Calculated mean nearest-neighbour distance, band gap and formation energy of crystals of space group Fmm2 that contain sulfur

All values below come from r2SCAN calculations in VASP and give the mean nearest-neighbour distance, band gap and formation energy of 11 crystals of space group Fmm2 that contain sulfur.

```json
[
  {"crystal": "ZnAg2GeSe2S2", "mean nearest-neighbour distance (Å)": 2.368, "band gap (eV)": 0.4, "formation energy (eV/atom)": -0.41},
  {"crystal": "Cu2HgGeTe2S2", "mean nearest-neighbour distance (Å)": 2.423, "band gap (eV)": 0.0, "formation energy (eV/atom)": -0.22},
  {"crystal": "Al4TeSeS2", "mean nearest-neighbour distance (Å)": 2.489, "band gap (eV)": 0.0, "formation energy (eV/atom)": -0.49},
  {"crystal": "BaAg2GeSe2S2", "mean nearest-neighbour distance (Å)": 2.500, "band gap (eV)": 0.7, "formation energy (eV/atom)": -0.89},
  {"crystal": "Ga4TeSeS2", "mean nearest-neighbour distance (Å)": 2.531, "band gap (eV)": 0.2, "formation energy (eV/atom)": -0.43},
  {"crystal": "Ag2HgSnTe2S2", "mean nearest-neighbour distance (Å)": 2.584, "band gap (eV)": 0.0, "formation energy (eV/atom)": -0.21},
  {"crystal": "Na2HgSnTe2S2", "mean nearest-neighbour distance (Å)": 2.613, "band gap (eV)": 0.2, "formation energy (eV/atom)": -0.63},
  {"crystal": "Rb2Sr8Si3S5", "mean nearest-neighbour distance (Å)": 2.861, "band gap (eV)": 0.0, "formation energy (eV/atom)": -1.14},
  {"crystal": "K2Sr8Si3S5", "mean nearest-neighbour distance (Å)": 2.863, "band gap (eV)": 0.0, "formation energy (eV/atom)": -1.17},
  {"crystal": "Cs2Sr8Si3S5", "mean nearest-neighbour distance (Å)": 2.867, "band gap (eV)": 0.0, "formation energy (eV/atom)": -1.12},
  {"crystal": "Cs4Sn3S3", "mean nearest-neighbour distance (Å)": 2.960, "band gap (eV)": 0.0, "formation energy (eV/atom)": -0.73}
]
```

Crystals with a larger mean nearest-neighbour distance tend to have a lower formation energy. Compare Ag2HgSnTe2S2 with Al4TeSeS2: the mean nearest-neighbour distance of Ag2HgSnTe2S2 is larger at 2.584 Å (against 2.489 Å), but its formation energy of −0.21 eV/atom is higher than the −0.49 eV/atom of Al4TeSeS2. At the top in formation energy stands Ag2HgSnTe2S2 with −0.21 eV/atom, at the bottom K2Sr8Si3S5 with −1.17 eV/atom. Crystals that contain silicon (3 in the table) average −1.14 eV/atom in formation energy, against −0.50 eV/atom for the others.